## A comparison of mean nearest-neighbour distance, work function and surface energy among films that contain silicon

The following table summarises calculated mean nearest-neighbour distance, work function and surface energy for 12 films that contain silicon, obtained with LDA in Quantum ESPRESSO 7.5.

| crystal | crystal structure | film | mean nearest-neighbour distance (Å) | work function (eV) | surface energy (J/m²) |
|---|---|---|---|---|---|
| BaSi2(11-20) | P6/mmm | 6.1 Å | 2.714 | 3.49 | 0.69 |
| Pt2SiGe(100) | Pmn2_1 | 3.6 Å | 2.421 | 5.05 | 1.23 |
| Y2Ni2SiTe(11-20) | R3m | 6.4 Å | 2.465 | 3.68 | 1.49 |
| ZrTiSi4(010) | Pmmn | 3.6 Å | 2.447 | 4.40 | 1.88 |
| TiSi2(001) | Cmcm | 3.5 Å | 2.420 | 4.54 | 2.06 |
| VSi2(001) | Fddd | 12.5 Å | 2.429 | 4.43 | 2.38 |
| WMoSi4(100) | C2/m | 7.8 Å | 2.512 | 4.60 | 2.73 |
| MnCoSi(010) | Pnma | 3.5 Å | 2.311 | 4.81 | 2.74 |
| SiC(11-20) | R-3m | 9.2 Å | 1.678 | 5.08 | 2.76 |
| TiSi(001) | Pnma | 9.9 Å | 2.427 | 4.31 | 2.85 |
| Ta2Si(101) | I4/mcm | 9.7 Å | 2.548 | 4.28 | 2.97 |
| TiVCo2Si2(010) | P2_1/m | 7.2 Å | 2.273 | 4.81 | 3.25 |

Among all entries, the largest work function is found for SiC(11-20) and the smallest work function for BaSi2(11-20), with values of 5.08 eV and 3.49 eV respectively. Sorting the crystals by work function reveals a general tendency for the mean nearest-neighbour distance to be smaller where the work function is larger. Comparing WMoSi4(100) with TiSi(001) shows a departure from the tendency: WMoSi4(100) has the larger work function (4.60 eV versus 4.31 eV) but the larger mean nearest-neighbour distance (2.512 Å versus 2.427 Å). The work function is nearly identical for Pt2SiGe(100) and SiC(11-20), at 5.05 eV and 5.08 eV, but their mean nearest-neighbour distance differs markedly, being 2.421 Å and 1.678 Å respectively.